This table holds calculated densities of states near the Fermi level for 12 crystals of space group P3m1. The calculations used LDA and were run in FLEUR. Before these calculations, I relaxed the crystal structures with PBE+D3(BJ). The mean atomic mass is fixed by the formula of each crystal, so it is not an output of the calculations.

| crystal | DOS within 0.2 eV of the Fermi level (states/eV per atom) | mean atomic mass (u) |
|---|---|---|
| W2SnS6 | 0.098 | 75.4 |
| GeSeS | 0.228 | 61.2 |
| ZrHfTiTe6 | 0.391 | 120.4 |
| AuBiNF | 0.436 | 109.7 |
| TaWSe2S2 | 0.439 | 97.8 |
| TaSnSeS3 | 0.461 | 79.1 |
| AlAgNF | 0.464 | 42.0 |
| ReMoSe2S2 | 0.478 | 84.0 |
| RhAsI | 0.498 | 101.6 |
| Re2TeSe3 | 0.857 | 122.8 |
| VAsBr | 1.024 | 68.6 |
| Nb2Te3Se | 1.054 | 107.9 |

There is no clear trend linking the density of states near the Fermi level to the mean atomic mass in these results.